Below are calculated values of longitudinal speed of sound and volume per atom for 9 crystals of two elements. All calculations used r2SCAN+rVV10 in VASP 6.6.1.

```
crystal               longitudinal speed of sound (km/s)  volume per atom (Å³)
SiGe7 (P-43m)                                       5.59                22.370
VTe2 (Pa-3)                                         4.30                25.736
ZrHg3 (Cu3Au type)                                  3.20                21.262
Al2Ru (antifluorite)                                6.15                16.357
SnS2 (I-42d)                                        3.03                26.913
Si5C3 (P-43m)                                      10.89                12.480
Al2Cu (antifluorite)                                6.82                15.620
Cu2O (Pn-3m)                                        4.65                12.737
HgTe (wurtzite)                                     2.76                35.006
```

Of all entries, HgTe has the largest volume per atom (35.006 Å³). The smallest belongs to Si5C3 (12.480 Å³). Sorting by longitudinal speed of sound shows a tendency: a higher longitudinal speed of sound is usually paired with a smaller volume per atom. The tendency does not hold for Al2Ru and Cu2O. Although Al2Ru has the higher longitudinal speed of sound, 6.15 km/s against 4.65 km/s, its volume per atom of 16.357 Å³ is larger than the 12.737 Å³ of Cu2O.